## Computed shear modulus and elastic constant C11 for a set of crystals of space group I-4

We calculated the shear modulus and elastic constant C11 of 15 crystals of space group I-4 with PBEsol, using VASP, and collect the results in the table below. The mean atomic mass is determined by the composition and is therefore not an outcome of the calculations.

```
crystal	mean atomic mass (u)	shear modulus (GPa)	C11 (GPa)
ZrSi4C5	26.36	99	306.5
AlGaS5	36.71	28	74.3
Al4GaAs5	55.23	40	115.5
GaInAg2S4	66.07	19	83.8
CdCuAgSiSe4	78.47	20	83.0
ZnGaInSe4	80.83	22	58.4
HgAl2Se4	81.49	20	53.2
Ga5Sb4As	91.06	32	88.4
Ga4InSb4P	91.17	31	90.0
HfSnSe4	102.18	8	19.5
Hg2GeSnAs4	111.53	26	81.2
MgHgPb2As4	117.37	17	61.1
In2CdTe4	121.78	14	36.9
HfSnTe4	134.60	7	19.1
Tl2CuAgTe4	136.32	14	53.8
```

Values of the elastic constant C11 span the interval between 19.1 GPa, found for HfSnTe4, and 306.5 GPa, found for ZrSi4C5. A higher elastic constant C11 is, for most of the crystals, accompanied by a higher shear modulus. Comparing GaInAg2S4 and AlGaS5 shows a deviation from this behaviour, since GaInAg2S4 combines a higher elastic constant C11 (83.8 GPa against 74.3 GPa) with a shear modulus that is lower (19 GPa against 28 GPa).

Not every crystal treated here is necessarily one that can be made, since calculations of this kind do not show this, and some exist only on paper.